Volume per atom, effective electron mass, density and band gap of crystals that contain hydrogen

This table holds calculated values of volume per atom, effective electron mass, density and band gap for 7 crystals that contain hydrogen. The calculations used PBE+D3 and were run in CP2K 2026.2.

```
crystal,structure,volume per atom (Å³),electron mass (mₑ),density (g/cm³),band gap (eV)
Rb5PH2,P4/mmm,38.5,0.420,2.48,0.35
AlGaH6,Imma,11.9,0.380,1.78,1.15
LiP2HO6,R32,6.9,0.368,4.00,2.81
NaGaH4O4,P2/m,9.2,0.426,2.91,2.93
Rb3HI2,P4/mmm,49.5,0.460,2.86,3.01
Li2H4BrClO2,P2_1/m,11.7,0.423,2.35,5.01
H4NF,P6_3mc,10.0,1.552,1.02,9.11
```

H4NF reaches the largest effective electron mass in the table (1.552 mₑ), while LiP2HO6 has the smallest (0.368 mₑ). Crystals with a larger band gap mostly have a larger effective electron mass as well. An exception appears between LiP2HO6 (band gap 2.81 eV, effective electron mass 0.368 mₑ) and Rb5PH2 (band gap 0.35 eV, effective electron mass 0.420 mₑ). The band gap is larger for LiP2HO6, but its effective electron mass is smaller.

These results say nothing about whether every crystal here can be made. Some of them exist only on paper.